We ran MACE-MPA-0 calculations in MACE 0.3.16 for 12 crystals that contain titanium. The table shows the resulting minimum optical phonon frequency, volume per atom and maximum zone-centre phonon frequency without LO shift. Note on the mass column: these values come from the formulas, not from the calculations.

```
crystal                mean atomic mass (u)  min. optical phonon at Γ (cm⁻¹)  volume per atom (Å³)  max. phonon at Γ, no LO shift (cm⁻¹)
Ti3Al2Co2 (C2/m)                         45                             80.3                14.281                                325.93
La2TiAlS6 (P4/mmm)                       55                            −72.0                20.792                                398.14
HfTiNb2Si8 (Imm2)                        53                            103.4                15.121                                412.46
Ti2ZnPt (P4/mmm)                         89                            100.0                15.705                                222.99
Mg2TiGeSe6 (R3)                          64                             33.2                23.252                                236.72
Ti2ZnCdO6 (R3)                           37                            113.3                11.437                                686.87
Hf2TiVO8 (P2)                            49                           −105.1                12.927                                735.87
TiCo2PtSi4 (Pm)                          59                             95.1                13.480                                361.10
TiCuMo (half-Heusler)                    69                            140.7                17.602                                160.60
TiIr2RuO8 (Pmmm)                         55                           −203.6                11.026                                673.76
TiIn3O6 (R3)                             49                            105.3                12.636                                486.83
TiWSi2Ge2 (P4mm)                         72                             91.4                14.617                                296.18
```

A higher mean atomic mass mostly goes with a lower maximum zone-centre phonon frequency without LO shift here. TiIr2RuO8 and Ti3Al2Co2 go against this tendency. TiIr2RuO8 has the higher mean atomic mass (55 u against 45 u), but its maximum zone-centre phonon frequency without LO shift is higher (673.76 cm⁻¹ against 325.93 cm⁻¹).

Negative values in the phonon table stand for imaginary frequencies. An imaginary frequency means the structure is not stable in this form.